**Crystals that contain molybdenum and their calculated mean nearest-neighbour distance and effective electron mass**

The table below contains 6 crystals that contain molybdenum, together with their mean nearest-neighbour distance and effective electron mass as calculated in VASP with r2SCAN+rVV10. The mean atomic masses are obtained from the formulas, not from the calculations.

```
crystal,mean nearest-neighbour distance (Å),electron mass (mₑ),mean atomic mass (u)
MoCl6 (Im-3m),2.291,2.350,44.1
MoBr6 (Im-3m),2.459,1.612,82.2
MoO3 (P2_1/m),1.760,1.066,36.0
Mo4Te5Se2S (Cm),2.586,0.882,101.0
Hg2MoO4 (C2/c),1.913,0.602,80.2
WMoSe2S2 (Cm),2.446,0.580,83.6
```

In most cases, the crystals with a higher mean atomic mass are also those with a larger mean nearest-neighbour distance. An exception is found in Hg2MoO4 and MoCl6: although the mean atomic mass of Hg2MoO4 is higher (80.2 u against 44.1 u), its mean nearest-neighbour distance is smaller than that of MoCl6 (1.913 Å against 2.291 Å). The mean nearest-neighbour distance ranges from 1.760 Å for MoO3 to 2.586 Å for Mo4Te5Se2S.